## Table of defect formation energy, maximum shift of a host atom and outward shift of the neighbours, carbon vacancies

The table below lists the defect formation energy, maximum shift of a host atom and outward shift of the neighbours of 13 carbon vacancies, calculated with PET-OMat-S in UPET 0.3.1.

```
crystal      crystal structure                                                                               defect  defect formation energy (eV)  max. shift of a host atom (Å)  mean outward shift of neighbours (Å)
TaW2C3                   P-6m2                                            C vacancy (next to 6 W), cell of 23 atoms                          2.68                            0.0                                 0.020
SnC                zinc blende                                                          C vacancy, cell of 31 atoms                          0.37                            0.0                                -0.037
Nb4C3                     R-3m                                            C vacancy (site 2 of 2), cell of 27 atoms                         -0.63                            0.1                                 0.031
TaNb3C3                    R3m  C vacancy (site 1 of 3), +1.5% biaxial strain in the (0001) plane, cell of 27 atoms                          1.52                            0.1                                 0.046
Ti4CN3                    R-3m                                                          C vacancy, cell of 31 atoms                          1.03                            0.1                                 0.076
Hf2Ta3Nb3C8                 Cm                                            C vacancy (site 5 of 8), cell of 31 atoms                          0.77                            0.1                                 0.061
TaNb2CN2                  Immm                                                          C vacancy, cell of 29 atoms                          0.55                            0.1                                -0.056
Hf2Ti2CN3                  R3m                                                          C vacancy, cell of 31 atoms                          1.51                            0.1                                 0.079
Zr2NbMoC4                 C2/m                            C vacancy (next to 2 Mo, 1 Nb and 3 Zr), cell of 31 atoms                          0.13                            0.2                                 0.110
Si4Ge3C                  P-43m                                                          C vacancy, cell of 63 atoms                          1.52                            0.2                                -0.186
GePbC2                   P-4m2                                                          C vacancy, cell of 31 atoms                         -0.61                            0.2                                -0.001
Ba2Li2CS                 P-6m2                                                          C vacancy, cell of 23 atoms                         -0.96                            0.5                                 0.541
Si3Ge2C                   P3m1                                            C vacancy (4-fold site), cell of 35 atoms                         -1.97                            1.7                                -0.216
```

- Of the crystals in the table, the C vacancy in Ba2Li2CS has the largest outward shift of the neighbours (0.541 Å) and the C vacancy in Si3Ge2C the smallest (-0.216 Å).
- Within this set, the maximum shift of a host atom shows no evident dependence on the outward shift of the neighbours.
- The mean outward shift of the neighbours is -0.134 Å among the 3 crystals that contain germanium and 0.087 Å among those that do not.

For the defect energies, the defects are neutral and atoms are exchanged with the pure elements.